Calculated band gap and effective electron mass of crystals that contain oxygen

Table entries give the band gap and effective electron mass for 9 crystals that contain oxygen. These values come from r2SCAN calculations carried out in VASP. The crystal structures had been relaxed with LDA before these calculations. The mean atomic mass is determined by the formula and does not depend on the calculations.

| crystal | structure | band gap (eV) | electron mass (mₑ) | mean atomic mass (u) |
|---|---|---|---|---|
| LaLuScAlO6 | R3 | 5.27 | 2.99 | 48.18 |
| ZrHf2Si2SnO12 | C2 | 4.49 | 0.86 | 45.28 |
| GaPO4 | C222_1 | 5.45 | 0.51 | 27.45 |
| ScTaO4 | I-4m2 | 3.24 | 0.51 | 48.32 |
| MoO3 | Pna2_1 | 1.86 | 0.49 | 35.99 |
| LaScAlBiO6 | R3 | 3.41 | 0.48 | 51.58 |
| Mg8S3O5 | C2 | 2.03 | 0.36 | 23.16 |
| ZrSnPb2O6 | P4mm | 2.82 | 0.34 | 72.03 |
| Ag4WO4 | I4/mmm | 1.19 | 0.32 | 75.48 |

The band gap and the effective electron mass tend to increase together. ZrSnPb2O6 and MoO3 run against this tendency. ZrSnPb2O6 has the larger band gap (2.82 eV against 1.86 eV), yet its effective electron mass is smaller (0.34 mₑ against 0.49 mₑ). The effective electron mass ranges from 0.32 mₑ for Ag4WO4 to 2.99 mₑ for LaLuScAlO6. A mean effective electron mass of 1.33 mₑ is found for the 3 crystals that contain scandium. The rest of the table gives a mean of 0.48 mₑ.